Here are the density, minimum direct gap, maximum zone-centre phonon frequency without LO shift and lattice parameter a I calculated for 10 crystals with the zinc-blende structure, using HSE06 as implemented in the unnamed code.

```
crystal  density (g/cm³)  minimum direct gap (eV)  max. phonon at Γ, no LO shift (cm⁻¹)  a (Å)
BN                 3.544                     10.6                               1081.78   3.60
BP                 2.998                      4.4                                842.33   4.52
MnN                6.094                      0.4                                512.19   4.22
SiGe               3.910                      2.5                                422.15   5.55
AlSb               4.208                      2.3                                319.20   6.17
InP                4.711                      1.4                                300.30   5.90
GaAs               5.235                      1.3                                267.62   5.68
MgTe               3.737                      3.3                                237.87   6.46
ZnTe               5.522                      2.2                                174.49   6.15
CdTe               5.638                      1.5                                136.22   6.56
```

The density and the minimum direct gap broadly run against each other here, so that a higher density usually comes with a smaller minimum direct gap. ZnTe and InP go against the trend. With a density of 5.522 g/cm³, ZnTe lies above InP at 4.711 g/cm³, while its minimum direct gap is larger, at 2.2 eV against 1.4 eV. No crystal in the table has a density above that of MnN, which is 6.094 g/cm³, or below that of BP, which is 2.998 g/cm³.